The table brings together 8 crystals of space group R3 and their Poisson's ratio and refractive index, every figure the result of a calculation with PBE, run in VASP 6.6.1.

| crystal | Poisson's ratio | long-wavelength refractive index |
|---|---|---|
| MgTi2GeO6 | 0.376 | 2.6 |
| Zr3Si3N8 | 0.333 | 2.7 |
| MgGeSn2O6 | 0.330 | 2.3 |
| ScGa2InO6 | 0.319 | 2.2 |
| Al3BiO6 | 0.284 | 2.2 |
| ScAl2InO6 | 0.267 | 2.0 |
| ScAl2BiO6 | 0.258 | 2.3 |
| LaLuAl2O6 | 0.240 | 2.1 |

A higher refractive index tends to go with a higher Poisson's ratio in this table. The trend is not without exceptions. The refractive index of ScAl2BiO6 is higher than that of ScGa2InO6, 2.3 compared with 2.2, but the Poisson's ratio of ScAl2BiO6 is lower: 0.258 against 0.319. Of all the crystals here, Zr3Si3N8 has the highest refractive index, at 2.7, and ScAl2InO6 the lowest refractive index, at 2.0.